## Calculated maximum gap near the Fermi level and maximum atomic spin moment for point defects in crystals that contain caesium

The table lists maximum gap near the Fermi level and maximum atomic spin moment for 10 point defects in crystals that contain caesium, calculated with PBE in GPAW. The crystal structures had been relaxed with PBEsol before these calculations.

| crystal | crystal structure | defect | max. gap near the Fermi level (eV) | max. spin moment of an atom (μB) |
|---|---|---|---|---|
| Cs2LiGaH4F2 | C2/m | Ti-doped, cell of 40 atoms | 1.07 | 0.687 |
| CsHF2 | I4/mcm | Cu interstitial, cell of 33 atoms | 2.34 | 0.519 |
| Cs2PbO3 | Cmcm | 16.7% N | 1.07 | 0.308 |
| Cs3AlO3 | P2_1/c | P-doped, cell of 28 atoms | 1.58 | 0.260 |
| CsCl | CsCl type | Cl interstitial, cell of 33 atoms | 3.45 | 0.229 |
| CsLaS2 | R-3m | La vacancy, +2% biaxial strain in the (0001) plane, cell of 27 atoms | 2.62 | 0.188 |
| Cs2Mg2I3Br3 | P-6m2 | Ag-doped, cell of 30 atoms | 3.26 | 0.184 |
| Cs2Ge2Br3Cl3 | Cm | Cl vacancy (1-fold site), cell of 29 atoms | 0.56 | 0.160 |
| CsI3 | Pnma | Se-doped, cell of 32 atoms | 1.21 | 0.151 |
| Cs2Ni3P2I2 | Fmm2 | 16.7% Cu | 0.71 | 0.130 |

Ti-doped Cs2LiGaH4F2 has the largest maximum atomic spin moment in the table, 0.687 μB, and Cs2Ni3P2I2 with 16.7% Cu the smallest, 0.130 μB. In this set, maximum gap near the Fermi level shows no clear dependence on maximum atomic spin moment.